Below are 9 crystals of space group I-4m2. We calculated their density of states near the Fermi level, Drude plasma energy and lattice parameter c with PBEsol, using GPAW. The mean atomic mass is taken from the formula. It is not a result of the calculations.

| crystal | mean atomic mass (u) | DOS within 0.2 eV of the Fermi level (states/eV per atom) | Drude plasma energy (eV) | c (Å) |
|---|---|---|---|---|
| PdPtGe | 124.7 | 0.28 | 6.79 | 6.18 |
| NiPtGe | 108.8 | 0.31 | 6.51 | 6.12 |
| AlCuAu2 | 121.1 | 0.25 | 6.49 | 8.30 |
| TiGa2Ag | 73.8 | 0.69 | 4.86 | 8.62 |
| TiAl2Ag | 52.4 | 0.76 | 4.63 | 8.45 |
| TiCu2Ag | 70.7 | 0.82 | 3.87 | 7.24 |
| TiAgRu2 | 89.5 | 1.01 | 3.83 | 7.83 |
| VMoC | 53.0 | 0.71 | 3.69 | 8.07 |
| NbVC | 52.0 | 0.88 | 3.35 | 8.45 |

Crystals with a higher Drude plasma energy tend to have a lower density of states near the Fermi level. Take TiCu2Ag and VMoC. The Drude plasma energy of TiCu2Ag is higher (3.87 eV vs. 3.69 eV), but its density of states near the Fermi level is higher (0.82 states/eV per atom vs. 0.71 states/eV per atom). This goes against the trend.